Single layers compared by mean nearest-neighbour distance and band gap

Here we compare mean nearest-neighbour distance and band gap for 8 single layers. The values come from calculations with r2SCAN+D3(BJ), run in VASP.

```
crystal     mean nearest-neighbour distance (Å)  band gap (eV)
GeSnBi4Se8                               2.8160           0.00
GaSbTeSe2                                2.6827           0.00
Nb2CS2                                   2.3360           0.00
BiSb3Te3S3                               2.7897           0.91
NbI2O                                    2.3339           1.18
W2N3                                     2.0517           0.00
CrSiTe3                                  2.5209           0.73
ZrSeS2                                   2.3904           1.23
```

Knowing the mean nearest-neighbour distance of a crystal here does not help predict its band gap. GeSnBi4Se8 and BiSb3Te3S3 have nearly the same mean nearest-neighbour distance, 2.8160 Å and 2.7897 Å. Their band gap differs clearly: 0.00 eV against 0.91 eV. Mean nearest-neighbour distance spans from 2.0517 Å for W2N3 to 2.8160 Å for GeSnBi4Se8. So GeSnBi4Se8 has the largest mean nearest-neighbour distance and W2N3 the smallest mean nearest-neighbour distance.